For each of 10 crystals that contain tantalum, the table gives density and formation energy. These are PBE results obtained with VASP.

| crystal | structure | density (g/cm³) | formation energy (eV/atom) |
|---|---|---|---|
| TaSbS5 | Cmcm | 3.100 | -0.0658 |
| TiTaNbCo9 | P4mm | 10.007 | -0.2231 |
| ZrTa2WSi4 | Pmm2 | 9.502 | -0.2440 |
| HfTa3Si8 | Amm2 | 8.487 | -0.3315 |
| Ta3VS10 | Pmm2 | 4.904 | -0.5327 |
| TaNbCu2O6 | R3 | 7.300 | -1.9685 |
| Ca3TaBiO7 | I4mm | 4.929 | -2.3646 |
| Sr2TaVO6 | P4/mmm | 6.533 | -2.8847 |
| LaMg2TaO6 | R-3 | 5.876 | -2.9202 |
| Ba2ScTaO6 | Amm2 | 6.822 | -3.1303 |

Of the crystals listed, TaSbS5 has the highest formation energy and Ba2ScTaO6 the lowest. No clear connection between density and formation energy is apparent here.

The 5 crystals that contain oxygen have a mean formation energy of -2.6537 eV/atom, the others one of -0.2794 eV/atom. Similar density, different formation energy: Ta3VS10 (4.904 g/cm³, -0.5327 eV/atom) and Ca3TaBiO7 (4.929 g/cm³, -2.3646 eV/atom).